**Films with (11-20) faces: surface energy and mean nearest-neighbour distance**

This table covers 7 films with (11-20) faces. For each crystal it gives the surface energy and mean nearest-neighbour distance. The values come from calculations with PET-MAD-S 1.6 in UPET.

```
crystal          crystal structure    film  surface energy (J/m²)  mean nearest-neighbour distance (Å)
Cd2NF(11-20)                  R-3m   6.9 Å                   1.05                                 2.25
Zn5Te4Se(11-20)                R3m   8.5 Å                   0.34                                 2.54
HgSe(11-20)               wurtzite   6.5 Å                   0.21                                 2.62
W2SiC(11-20)                 P-6m2  10.4 Å                   3.09                                 2.24
Al2BiAs(11-20)                 R3m   6.4 Å                   0.55                                 2.52
Ta2AsP(11-20)                P-6m2  10.0 Å                   2.34                                 2.51
Al2O3(11-20)                   R3m   4.5 Å                   1.70                                 1.76
```

No crystal in the table has a surface energy above that of W2SiC(11-20), which is 3.09 J/m². No crystal has one below that of HgSe(11-20), which is 0.21 J/m². The surface energy and the mean nearest-neighbour distance tend to move in opposite directions. There may be exceptions. Compare W2SiC(11-20) with Al2O3(11-20). W2SiC(11-20) has a surface energy of 3.09 J/m², Al2O3(11-20) one of 1.70 J/m². Still, W2SiC(11-20) has a larger mean nearest-neighbour distance, with 2.24 Å against 1.76 Å.